### Films that contain zinc and their calculated mean nearest-neighbour distance and band gap

The table lists the mean nearest-neighbour distance and band gap of 10 films that contain zinc. All values were calculated with PBEsol in VASP 6.6.1.

```
crystal,crystal structure,film,mean nearest-neighbour distance (Å),band gap (eV)
Mg3Zn2In(001),–,"14 Å, In at the surface",2.77,0.000
ZnAu3(111),Cu3Au type,9.3 Å,2.82,0.000
Mg3Zn2Ag(001),–,"14 Å, Ag at the surface",2.72,0.000
EuZn3(110),Fm-3m,7.0 Å,2.76,0.000
ZnCuPt2(110),Heusler,8.5 Å,2.58,0.000
HgZnTe2(11-20),P3m1,8.9 Å,2.64,1.300
Mg2ZnCdO4(110),P4mm,4.4 Å,2.10,1.477
MgZn2CdTe4(010),Cm,8.8 Å,2.64,1.846
MgZnO2(100),Pmn2_1,6.5 Å,1.91,2.215
ZnCdSe2(010),Cm,4.1 Å,2.42,2.391
```

Crystals with a larger band gap mostly have a smaller mean nearest-neighbour distance. HgZnTe2(11-20) and ZnCuPt2(110) go against this tendency. The band gap of HgZnTe2(11-20) is larger, at 1.300 eV against 0.000 eV. Yet its mean nearest-neighbour distance is larger, at 2.64 Å against 2.58 Å.